This table contains density, formation energy and volume per atom of 9 crystals that contain phosphorus. The values come from LDA calculations run in CP2K. The mean atomic mass follows directly from the composition and is not a calculation result.

| crystal | structure | density (g/cm³) | mean atomic mass (u) | formation energy (eV/atom) | volume per atom (Å³) |
|---|---|---|---|---|---|
| BiSbAsPO8 | Pm | 5.76 | 47 | -1.693 | 13.56 |
| Al6AsP2N3 | P3m1 | 3.17 | 28 | -0.817 | 14.88 |
| Al2Ga2AsPN2 | P2 | 4.47 | 41 | -0.571 | 15.21 |
| Si3P2N2 | P2_1/m | 2.96 | 25 | -0.548 | 13.95 |
| AlGa2AsP2 | I-4m2 | 4.07 | 51 | -0.455 | 20.61 |
| Al3SbP2 | P3m1 | 3.24 | 44 | -0.419 | 22.57 |
| CoPSe3 | R-3 | 5.78 | 65 | -0.190 | 18.78 |
| Zn2PH | P-6m2 | 4.40 | 41 | 0.120 | 15.37 |
| MgZnP2C2 | Pmm2 | 3.03 | 29 | 0.273 | 16.06 |

- The largest volume per atom in the table belongs to Al3SbP2 (22.57 Å³), the smallest to BiSbAsPO8 (13.56 Å³).
- The data show a tendency for volume per atom to increase with formation energy: entries with a higher formation energy mostly have a larger volume per atom.
- Zn2PH and AlGa2AsP2 do not follow this tendency. Zn2PH has the higher formation energy (0.120 eV/atom against -0.455 eV/atom), but its volume per atom is smaller (15.37 Å³ against 20.61 Å³).
- The mean volume per atom is 14.68 Å³ among the 3 crystals that contain nitrogen and 17.82 Å³ among the rest.